# Calculated effective hole mass and volume per atom for crystals of space group Cm

This table lists the effective hole mass and volume per atom of 14 crystals of space group Cm, calculated with PBEsol in GPAW.

| crystal | hole mass (mₑ) | volume per atom (Å³) |
|---|---|---|
| Mg2SiGeO6 | 2.75 | 10.6 |
| GeSnC2 | 0.38 | 13.8 |
| Si7Ge | 0.20 | 20.4 |
| Hf2Pt2SeS7 | 0.50 | 20.6 |
| Zn3CdSeS3 | 0.35 | 21.3 |
| Zn2BeHg3S6 | 0.25 | 21.3 |
| K3Na3Cu6As4 | 0.50 | 21.6 |
| Al4As3P | 0.31 | 22.3 |
| AlGa3SbAs3 | 0.08 | 24.3 |
| In6AsP5 | 0.09 | 25.7 |
| Zn3Cd3Te2Se3S | 0.20 | 26.2 |
| Zn5Te4Se | 0.20 | 26.6 |
| Cd4TeS3 | 0.22 | 26.7 |
| Al2GaInSb4 | 0.08 | 30.2 |

Values of the volume per atom lie between 10.6 Å³, for Mg2SiGeO6, and 30.2 Å³, for Al2GaInSb4. In general, a larger effective hole mass is accompanied by a smaller volume per atom, with some exceptions. One case that departs from this is K3Na3Cu6As4, whose effective hole mass of 0.50 mₑ exceeds the 0.20 mₑ of Si7Ge, while its volume per atom of 21.6 Å³ is larger than the 20.4 Å³ of Si7Ge.